## Table of band gap, mean nearest-neighbour distance and density: crystals of space group P6_3/mmc

For 9 crystals of space group P6_3/mmc, VASP calculations at the HSE06 level give the band gap, mean nearest-neighbour distance and density shown below.

```
crystal  band gap (eV)  mean nearest-neighbour distance (Å)  density (g/cm³)
NaBeP             2.17                                 2.43            2.045
CaS               3.88                                 2.78            2.119
AlCuSe2           1.89                                 2.34            4.697
ZnO               2.64                                 1.98            5.871
CdO               1.09                                 2.24            6.871
KTaO2             1.95                                 2.27            8.353
NaTaO2            2.33                                 2.19            9.040
LiTaO2            2.73                                 2.11            9.666
MgWN2             1.58                                 2.12           10.217
```

A larger mean nearest-neighbour distance tends to go with a lower density. NaTaO2 and ZnO break the pattern. The mean nearest-neighbour distance of NaTaO2 is larger (2.19 Å against 1.98 Å), but its density is higher (9.040 g/cm³ against 5.871 g/cm³). The largest mean nearest-neighbour distance belongs to CaS (2.78 Å), the smallest to ZnO (1.98 Å). Mean nearest-neighbour distance rises at each step down the group: LiTaO2 2.11 Å, NaTaO2 2.19 Å, KTaO2 2.27 Å.